Formation energy, minimum optical phonon frequency, maximum zone-centre phonon frequency without LO shift and volume per atom of crystals of three elements

The table lists the formation energy, minimum optical phonon frequency, maximum zone-centre phonon frequency without LO shift and volume per atom of 13 crystals of three elements, as calculated with WC in SIESTA.

<table>
<tr><th>crystal</th><th>formation energy (eV/atom)</th><th>min. optical phonon at Γ (cm⁻¹)</th><th>max. phonon at Γ, no LO shift (cm⁻¹)</th><th>volume per atom (Å³)</th></tr>
<tr><td>Sc3TiN4 (Pm-3m)</td><td>-2.335</td><td>239.0</td><td>568.09</td><td>10.661</td></tr>
<tr><td>MgHgO2 (R-3m)</td><td>-1.641</td><td>121.8</td><td>654.62</td><td>13.418</td></tr>
<tr><td>TiCuO2 (R-3m)</td><td>-2.080</td><td>116.7</td><td>681.57</td><td>10.980</td></tr>
<tr><td>Li2P2C (I4/mmm)</td><td>0.082</td><td>81.5</td><td>1210.16</td><td>23.923</td></tr>
<tr><td>In2PN (P-4m2)</td><td>-0.024</td><td>80.1</td><td>425.84</td><td>20.493</td></tr>
<tr><td>Al2NiAg (R-3m)</td><td>-0.244</td><td>74.7</td><td>327.70</td><td>14.315</td></tr>
<tr><td>Li2AgF3 (P6_3/mcm)</td><td>-2.308</td><td>59.5</td><td>534.39</td><td>10.749</td></tr>
<tr><td>MgHgSe2 (P3m1)</td><td>-0.765</td><td>35.7</td><td>274.93</td><td>28.311</td></tr>
<tr><td>ZnHgS2 (P6_3mc)</td><td>-0.527</td><td>19.6</td><td>339.95</td><td>22.533</td></tr>
<tr><td>AgAuSn3 (C2)</td><td>-0.011</td><td>10.4</td><td>166.73</td><td>23.979</td></tr>
<tr><td>NaLiS2 (P6_3/mmc)</td><td>-0.982</td><td>-25.8</td><td>463.85</td><td>19.457</td></tr>
<tr><td>BaLi2O2 (I4_1/amd)</td><td>-2.089</td><td>-60.4</td><td>740.32</td><td>15.757</td></tr>
<tr><td>ZrNiSi2 (P4/mmm)</td><td>-0.531</td><td>-77.0</td><td>374.13</td><td>14.188</td></tr>
</table>

Crystals with a higher formation energy tend to have a larger volume per atom as well. In2PN does not follow this tendency. Compared with MgHgSe2, it has the higher formation energy (-0.024 eV/atom against -0.765 eV/atom), but the smaller volume per atom (20.493 Å³ against 28.311 Å³). A negative value in the table denotes an imaginary phonon frequency. Such a frequency indicates that the structure is not stable in this form.